## Density, formation energy, mean nearest-neighbour distance and net spin moment per atom of crystals that contain cadmium

The table below lists the density, formation energy, mean nearest-neighbour distance and net spin moment per atom of 7 crystals that contain cadmium, as calculated with PBEsol in the unnamed plane-wave code.

| crystal | structure | density (g/cm³) | formation energy (eV/atom) | mean nearest-neighbour distance (Å) | net moment per atom (μB) |
|---|---|---|---|---|---|
| LiDy4Cd2Fe | R-3m | 8.28 | -0.08 | 2.980 | 2.561 |
| LiDy4Cd2Re | R-3m | 9.44 | -0.06 | 2.983 | 2.428 |
| MgCd3Co2O6 | P31m | 5.83 | -1.07 | 1.990 | 0.513 |
| CdNi2O4 | spinel | 6.50 | -0.88 | 1.975 | 0.284 |
| MnCd2S3 | I-4m2 | 4.54 | -0.60 | 2.434 | 0.000 |
| MnCd3Se4 | Pmm2 | 5.47 | -0.49 | 2.559 | 0.000 |
| LuVCd | Fmm2 | 9.20 | 0.16 | 2.890 | 0.000 |

The extremes of the mean nearest-neighbour distance in this set are LiDy4Cd2Re, at 2.983 Å, and CdNi2O4, at 1.975 Å, the former being the largest and the latter the smallest. As a rule, those crystals whose formation energy is higher also have a mean nearest-neighbour distance that is larger. Not every crystal fits. CdNi2O4 has a higher formation energy than MgCd3Co2O6 (-0.88 eV/atom against -1.07 eV/atom), but a smaller mean nearest-neighbour distance (1.975 Å against 1.990 Å).